Using Quantum ESPRESSO 7.5 with PBE, we calculated the minimum direct gaps of 10 crystals of space group P-4m2. The table summarises these values. The crystal structures were not relaxed with the same method. That step had already been done with PBEsol. Unlike the other columns, the mean atomic mass needs no calculation of the crystal. The formula fixes it.

| crystal | mean atomic mass (u) | minimum direct gap (eV) |
|---|---|---|
| LaNbO4 | 49 | 2.083 |
| ScTaO4 | 48 | 3.014 |
| Zr3HfSe8 | 90 | 0.355 |
| Ga2AsP | 61 | 1.117 |
| Zr3HfS8 | 59 | 0.835 |
| Al2Ga2Sb3As | 79 | 0.594 |
| Si3Sn | 51 | 0.498 |
| Zr3HfO8 | 48 | 4.182 |
| Zn2SeS | 60 | 1.668 |
| ZrGeO4 | 38 | 1.150 |

Crystals with a larger minimum direct gap mostly have a lower mean atomic mass, although this is a tendency rather than a strict rule. An exception appears with Ga2AsP and Si3Sn. The mean atomic mass of Ga2AsP is higher (61 u, against 51 u for Si3Sn), even though Ga2AsP has the larger minimum direct gap (1.117 eV, against 0.498 eV). The largest minimum direct gap in the table belongs to Zr3HfO8 (4.182 eV). The smallest minimum direct gap belongs to Zr3HfSe8 (0.355 eV). The 4 crystals that contain oxygen have a mean minimum direct gap of 2.607 eV, while the others have a mean of 0.845 eV. The series Zr3HfO8 4.182 eV, Zr3HfS8 0.835 eV, Zr3HfSe8 0.355 eV changes only one element, taken from successive rows of one group. The minimum direct gap drops at every step.